The density, band gap and volume per atom of crystals of two elements

Listed here are 7 crystals of two elements with their density, band gap and volume per atom, all calculated with HISS+SOC using the unnamed code.

```
crystal    structure  density (g/cm³)  band gap (eV)  volume per atom (Å³)
InSb     zinc blende             5.72           0.49                  34.3
InAs     zinc blende             5.66           0.71                  27.8
CdS         wurtzite             4.79           2.68                  25.0
PtBi       NiAs type            14.96           0.00                  22.4
PtSb       NiAs type            12.98           0.00                  20.3
PtSn       NiAs type            13.11           0.00                  19.9
PtAs       NiAs type            13.02           0.00                  17.2
```

The largest volume per atom in the table belongs to InSb, at 34.3 Å³, and the smallest to PtAs, at 17.2 Å³. Where the band gap is larger, the volume per atom is generally larger too. The tendency does not hold for CdS and InSb. Here the crystal with the larger band gap, CdS (2.68 eV against 0.49 eV), has the smaller volume per atom (25.0 Å³ against 34.3 Å³). The mean volume per atom is 19.9 Å³ for the 4 crystals that contain platinum and 29.0 Å³ for the remainder.